Computed volume per atom and density for crystals of two elements

The following table gives volume per atom and density for 14 crystals of two elements. The values were obtained with PET-OMat-S, as implemented in UPET. Unlike the other columns, the mean atomic mass requires no calculation beyond the formula.

```
crystal,structure,volume per atom (Å³),density (g/cm³),mean atomic mass (u)
CaMg,CsCl type,31.22,1.71,32.2
Na2S,Pnma,21.76,1.99,26.0
Mg3Si,P6_3/m,20.80,2.02,25.2
Ba2Ca5,C2/m,47.74,2.36,67.9
MgSe,wurtzite,26.95,3.18,51.6
InCl3,R-3c,26.08,3.52,55.3
SnO2,P6_422,23.15,3.60,50.2
ZnO,P6_3/mmc,11.90,5.68,40.7
GeSn,P2/c,23.92,6.64,95.7
MoAs2,C2/m,17.18,7.92,81.9
Nb3In,Pm-3n,18.99,8.60,98.4
Hf2Nb,P-3m1,21.32,11.68,150.0
InAu3,I4/mmm,18.91,15.49,176.4
AuPt,P4/mmm,16.70,19.49,196.0
```

Among these crystals, the volume per atom is largest for Ba2Ca5, at 47.74 Å³, and smallest for ZnO, at 11.90 Å³. As a tendency, the volume per atom is smaller for the crystals with a higher density. GeSn and Mg3Si run against this tendency. The density is 6.64 g/cm³ for GeSn and 2.02 g/cm³ for Mg3Si, but the volume per atom of GeSn, 23.92 Å³, is larger than that of Mg3Si, 20.80 Å³. Density is mean atomic mass over volume per atom, so the heavier atoms of GeSn (95.7 u, against 25.2 u for Mg3Si) make it the denser crystal even though each atom takes up more room. The comparison of Hf2Nb with ZnO likewise departs from the trend: with a higher density of 11.68 g/cm³ against 5.68 g/cm³, Hf2Nb still has a larger volume per atom, 21.32 Å³ compared with 11.90 Å³. The mean atomic mass is 150.0 u for Hf2Nb and 40.7 u for ZnO. This difference explains why Hf2Nb is the denser crystal despite its larger volume per atom.